This table gives the minimum direct gaps of 13 crystals of three elements. The values come from HSE06+D3(BJ)-ATM calculations run in the unnamed plane-wave code. The structures used here come from an earlier relaxation with PBEsol. No calculation was needed for the mean atomic mass. The formula determines it.

```
crystal           minimum direct gap (eV)  mean atomic mass (u)
Mg3ZnO4 (Cmmm)                       5.31                  25.3
CuScO2 (R-3m)                        3.65                  35.1
Ge2SiN4 (Cc)                         4.25                  32.8
Mg4As2Se (P-6m2)                     1.41                  46.6
Mg4As2S (P-6m2)                      1.39                  39.9
Ga3AlAs4 (R3m)                       1.60                  67.0
SrTiO3 (I4/mcm)                      3.48                  36.7
Ga2InN3 (I-4m2)                      1.82                  49.4
KBiO2 (R-3m)                         2.78                  70.0
Cd5HgS6 (P3m1)                       1.70                  79.6
SnSiO4 (I4_1md)                      4.31                  35.1
AlB5N6 (P3m1)                        6.03                  13.8
Nb2Hg2O7 (Fd-3m)                     2.69                  63.5
```

In most cases, the crystal with the larger minimum direct gap has the lower mean atomic mass. Some pairs break this pattern. KBiO2 and Mg4As2S go against this tendency. KBiO2 has the larger minimum direct gap of the two (2.78 eV against 1.39 eV). Yet its mean atomic mass is higher (70.0 u against 39.9 u). The largest minimum direct gap in the table belongs to AlB5N6, at 6.03 eV. The smallest belongs to Mg4As2S, at 1.39 eV.